Sheets that contain sulfur: minimum direct gap and ionisation energy

For 11 sheets that contain sulfur, the table gives the minimum direct gap and ionisation energy as calculated with PBE0@PBE in GPAW. Before these calculations, we relax the crystal structures with r2SCAN+D3(BJ).

| crystal | form | minimum direct gap (eV) | ionisation energy (eV) |
|---|---|---|---|
| Hf2Se3S | 2 layers | 2.16 | 6.46 |
| Zr2Se3S | single layer | 2.23 | 6.57 |
| HfS3 | 3 layers | 2.73 | 6.82 |
| Sn2Se3S | 2 layers | 2.25 | 6.87 |
| Hf2SeS3 | 3 layers | 2.48 | 6.87 |
| GaS | single layer | 4.47 | 7.10 |
| Zr2Hf3SeS9 | single layer | 2.78 | 7.11 |
| HfS2 | 2 layers | 3.77 | 7.26 |
| Zr2PtSnS8 | single layer | 2.49 | 7.30 |
| GeSn3S8 | 2 layers | 2.74 | 7.55 |
| ZrSn3S8 | 2 layers | 2.89 | 7.59 |

On the whole, the crystals with the higher ionisation energy also have the larger minimum direct gap. GeSn3S8 and GaS break the tendency. The ionisation energy is higher for GeSn3S8 (7.55 eV, against 7.10 eV), while the minimum direct gap is smaller for GeSn3S8 (2.74 eV, against 4.47 eV). We find the largest minimum direct gap for GaS, at 4.47 eV, and the smallest minimum direct gap for Hf2Se3S, at 2.16 eV. On average, the minimum direct gap is 2.38 eV for the 5 crystals that contain selenium and 3.18 eV for the others. Compare HfS2 and Zr2PtSnS8. Their ionisation energy nearly matches (7.26 eV, 7.30 eV), while the minimum direct gap clearly differs (3.77 eV, 2.49 eV).